Listed below are 11 crystals of space group Cm together with their density, mean nearest-neighbour distance and formation energy. These quantities were computed at the MACE-MPA-0 level, and MACE was used for all calculations.

```
crystal      density (g/cm³)  mean nearest-neighbour distance (Å)  formation energy (eV/atom)
MgZnAl3InO8              4.6                               1.9269                     -2.5803
VMn3Al2B4                5.6                               2.0130                     -0.5284
MgZn2CdO4                5.1                               2.0178                     -1.7379
Lu3GaO6                  8.4                               2.0465                     -3.2609
ScAlIn4N6                5.7                               2.0767                     -0.4672
Si4Ge2Pb3C5              6.6                               2.0855                      0.4239
Al2Ga2As2PN              4.2                               2.1591                     -0.4395
Si11C                    2.4                               2.2296                      0.1363
Si3Ge5                   4.0                               2.4097                      0.0874
Al2InAsP2                3.6                               2.4313                     -0.4432
GeSn2Pb3                 7.0                               2.7804                      0.1833
```

In most cases, the formation energy is higher where the mean nearest-neighbour distance is larger. An exception is found for Al2InAsP2 and Si4Ge2Pb3C5. The mean nearest-neighbour distance of Al2InAsP2 is larger (2.4313 Å against 2.0855 Å), yet its formation energy is lower (-0.4432 eV/atom against 0.4239 eV/atom). When the crystals are grouped, the 3 that contain oxygen show a mean formation energy of -2.5264 eV/atom, while the remainder show -0.1309 eV/atom.